### Data on defect formation energy and maximum shift of a host atom for point defects in crystals that contain indium

For 10 point defects in crystals that contain indium, the defect formation energy and maximum shift of a host atom were calculated with PET-OMat-S+D3(BJ) using UPET 0.3.1 and are given below.

\begin{tabular}{lrrrr}
\hline
crystal & crystal structure & defect & defect formation energy (eV) & max. shift of a host atom (Å) \\
\hline
AlIn5P6 & P-4m2 & Al-on-In antisite (site 3 of 3), cell of 24 atoms & -0.75 & 0.155 \\
AlGa2In2P5 & R3m & Li interstitial, cell of 31 atoms & -0.54 & 0.091 \\
Ga3InTeSe3 & P3m1 & Ga-on-In antisite, −0.75\% biaxial strain in the (0001) plane, cell of 32 atoms & -0.21 & 0.182 \\
GaInSbAs & Pmm2 & Sb-on-As antisite, cell of 32 atoms & 0.28 & 0.150 \\
Ga3InSe4 & P3m1 & Se interstitial, cell of 33 atoms & 0.49 & 1.187 \\
GaIn3TeSe3 & P3m1 & Ga interstitial, cell of 33 atoms & 0.77 & 0.238 \\
InCuSn2P4 & I-4 & Sn-on-Cu antisite, cell of 32 atoms & 2.02 & 0.261 \\
YScIn2N4 & Pmmm & N interstitial, cell of 33 atoms & 2.20 & 0.656 \\
GaIn3Se3S & P3m1 & Ga-on-Se antisite (site 1 of 3), cell of 32 atoms & 2.65 & 0.223 \\
Ga2In3As2P3 & R3m & As vacancy (next to 3 Ga and 1 In), cell of 29 atoms & 2.95 & 0.606 \\
\hline
\end{tabular}

A larger maximum shift of a host atom mostly goes with a higher defect formation energy. Compared with the Ga-on-Se antisite in GaIn3Se3S, the Se interstitial in Ga3InSe4 has a larger maximum shift of a host atom, 1.187 Å against 0.223 Å, and nevertheless a lower defect formation energy, 0.49 eV against 2.65 eV. With 1.187 Å, the Se interstitial in Ga3InSe4 shows the largest maximum shift of a host atom. The Li interstitial in AlGa2In2P5 shows the smallest, with 0.091 Å. Defect energies are referenced to the pure elements as reservoirs for exchanged atoms, and all defects are neutral.